Table of densities of states near the Fermi level for crystals of space group P-3m1 that contain nitrogen

For 10 crystals of space group P-3m1 that contain nitrogen, the densities of states near the Fermi level were calculated with optB88-vdW using CP2K. The results are given in the table below. Prior to these calculations, the structures were relaxed with PBEsol. The mean atomic mass column was determined from the composition alone and did not depend on the calculations.

```
crystal   mean atomic mass (u)  DOS within 0.2 eV of the Fermi level (states/eV per atom)
Hf2TaC2N                 95.99                                                       0.25
Zr4Al2CN                 55.61                                                       0.38
Zr3CN2                   52.28                                                       0.30
Zr2NbN3                  52.90                                                       0.36
HfTi2N3                  52.71                                                       0.35
Ti2TaC2N                 52.45                                                       0.35
ZrTaN2                   75.05                                                       0.40
Zr2TaC2N                 66.90                                                       0.28
YSc2N3                   36.81                                                       0.02
Zr2HfN3                  67.16                                                       0.30
```

The data gave no indication that the density of states near the Fermi level and the mean atomic mass were related.